Table 1 gives calculated values of lattice parameter c and density for 9 crystals of the WC type. The calculations used PET-MAD-S 1.6 and were run in UPET. The mean atomic mass requires no calculation beyond the formula of each crystal.

| crystal | c (Å) | density (g/cm³) | mean atomic mass (u) |
|---|---|---|---|
| AgAu | 4.8282 | 14.375 | 152.4 |
| HfTi | 4.8671 | 9.331 | 113.2 |
| CdAg | 4.7473 | 9.685 | 110.1 |
| PbC | 3.2158 | 10.700 | 109.6 |
| RhRu | 4.3246 | 12.464 | 102.0 |
| LiPd | 4.1272 | 6.836 | 56.7 |
| TiNi | 4.1669 | 6.634 | 53.3 |
| TiS | 3.2458 | 4.456 | 40.0 |
| TiO | 2.8117 | 5.549 | 31.9 |

The data show a tendency for the mean atomic mass and the lattice parameter c to move together. A crystal with a higher mean atomic mass mostly has a larger lattice parameter c. The trend does not hold for PbC relative to TiNi. The mean atomic mass is higher for PbC (109.6 u) than for TiNi (53.3 u). The lattice parameter c of PbC (3.2158 Å) is nonetheless smaller than that of TiNi (4.1669 Å). Of the crystals listed, HfTi has the largest lattice parameter c, at 4.8671 Å. The smallest lattice parameter c belongs to TiO, at 2.8117 Å. With 110.1 u and 109.6 u, the mean atomic masses of CdAg and PbC are close. Their lattice parameters c of 4.7473 Å and 3.2158 Å are not.